The effective electron mass, band gap and formation energy shown here were obtained from PBE calculations in CP2K for 14 crystals that contain oxygen.

| crystal | structure | electron mass (mₑ) | band gap (eV) | formation energy (eV/atom) |
|---|---|---|---|---|
| Hf4TiSi2SnO16 | P-4m2 | 0.7 | 3.549 | −2.94 |
| LaY2ScO6 | P3m1 | 1.3 | 3.476 | −3.38 |
| Ca2TiSnO6 | I4/m | 0.6 | 2.772 | −2.58 |
| ScInO3 | R3c | 0.4 | 2.582 | −2.50 |
| SrHfTiPbO6 | I-4 | 0.8 | 2.507 | −2.87 |
| Zr2HfSnO8 | P-4m2 | 0.4 | 2.326 | −2.93 |
| SrHfTiPbO6 | Pmmm | 0.8 | 2.158 | −2.86 |
| ZrHf2Si4SnO16 | Immm | 0.6 | 2.030 | −2.61 |
| ZrSi2GeO8 | Cmm2 | 0.4 | 2.022 | −2.36 |
| LaSc2BiO6 | R32 | 0.5 | 1.688 | −2.83 |
| TlAg2AsO4 | I-42m | 0.6 | 1.589 | −0.72 |
| Tl6BiSbO6 | Cm | 0.5 | 1.246 | −0.71 |
| NaLiBi2O6 | R3 | 0.4 | 1.204 | −1.11 |
| TlAu3O2 | P-3m1 | 0.4 | 0.668 | −0.08 |

I found that a higher formation energy usually went together with a smaller band gap. An exception to this was Ca2TiSnO6: its formation energy (−2.58 eV/atom) was higher than that of Zr2HfSnO8 (−2.93 eV/atom), but its band gap (2.772 eV) was larger than that of Zr2HfSnO8 (2.326 eV). Hf4TiSi2SnO16 had the largest band gap of all the crystals, 3.549 eV, whereas the band gap of TlAu3O2 was the smallest, 0.668 eV.